Computed density and volume per atom of selected crystals of space group P6/mmm that contain tantalum

Calculations were carried out with the unnamed plane-wave code at the PBE level for 7 crystals of space group P6/mmm that contain tantalum. The density and volume per atom obtained are listed below. The column for the mean atomic mass is given by the formula and does not depend on the calculations.

| crystal | mean atomic mass (u) | density (g/cm³) | volume per atom (Å³) |
|---|---|---|---|
| TaNb3F2 | 82.94 | 5.04 | 27.33 |
| Sc4Ta | 72.15 | 3.95 | 30.36 |
| ScTa2 | 135.62 | 11.31 | 19.91 |
| Ta2H3 | 72.98 | 12.34 | 9.82 |
| Ta2SiO3 | 73.00 | 6.73 | 18.01 |
| TiTa2 | 136.59 | 11.89 | 19.07 |
| TaSiO4 | 45.51 | 5.37 | 14.08 |

Where the volume per atom is larger, the density is mostly lower. A departure from this tendency is seen for ScTa2 and TaSiO4. Although the volume per atom of ScTa2 (19.91 Å³) is larger than that of TaSiO4 (14.08 Å³), its density is higher, at 11.31 g/cm³ against 5.37 g/cm³.

A larger volume per atom and a higher density are both found for ScTa2 relative to TaSiO4. The explanation lies in the heavier atoms: a mean atomic mass of 135.62 u is obtained for ScTa2, compared with 45.51 u for TaSiO4. With density given by mean atomic mass over volume per atom, the mass difference determines the order. Among the crystals listed, the volume per atom is largest for Sc4Ta, at 30.36 Å³, and smallest for Ta2H3, at 9.82 Å³.